Below are static permittivity, birefringence and effective electron mass of 10 crystals that contain tantalum, all computed with PBEsol using VASP.

```json
[
  {"crystal": "Li2TaPO6", "structure": "R3", "static relative permittivity": 28, "birefringence, extraordinary less ordinary index": 0.04, "electron mass (mₑ)": 1.34},
  {"crystal": "K2TaPO6", "structure": "Fm-3m", "static relative permittivity": 36, "birefringence, extraordinary less ordinary index": 0.00, "electron mass (mₑ)": 0.71},
  {"crystal": "Sr2ScTaO6", "structure": "R-3", "static relative permittivity": 46, "birefringence, extraordinary less ordinary index": -0.02, "electron mass (mₑ)": 0.73},
  {"crystal": "BaSrScTaO6", "structure": "F-43m", "static relative permittivity": 82, "birefringence, extraordinary less ordinary index": 0.00, "electron mass (mₑ)": 0.54},
  {"crystal": "LiTaO2", "structure": "P6_3/mmc", "static relative permittivity": 14, "birefringence, extraordinary less ordinary index": -1.16, "electron mass (mₑ)": 1.41},
  {"crystal": "TaCu3Se4", "structure": "P-43m", "static relative permittivity": 8, "birefringence, extraordinary less ordinary index": 0.00, "electron mass (mₑ)": 1.06},
  {"crystal": "ScTaSiGeO8", "structure": "I-4m2", "static relative permittivity": 15, "birefringence, extraordinary less ordinary index": 0.08, "electron mass (mₑ)": 1.81},
  {"crystal": "Mg4Ta2O9", "structure": "P-3c1", "static relative permittivity": 12, "birefringence, extraordinary less ordinary index": -0.02, "electron mass (mₑ)": 1.11},
  {"crystal": "Sr2LaTaO6", "structure": "R-3", "static relative permittivity": 42, "birefringence, extraordinary less ordinary index": -0.02, "electron mass (mₑ)": 0.67},
  {"crystal": "NaTaO3", "structure": "Fd-3m", "static relative permittivity": 89, "birefringence, extraordinary less ordinary index": 0.00, "electron mass (mₑ)": 0.57}
]
```

Broadly, a crystal with a larger effective electron mass has a lower static permittivity. One case against the tendency is ScTaSiGeO8 versus TaCu3Se4: effective electron mass 1.81 mₑ against 1.06 mₑ, but static permittivity 15 against 8, so the static permittivity of ScTaSiGeO8 is higher. Averaged over the 3 crystals that contain strontium, the static permittivity is 57. For the rest it is 29. Of all entries, NaTaO3 has the highest static permittivity, at 89, and TaCu3Se4 the lowest, at 8.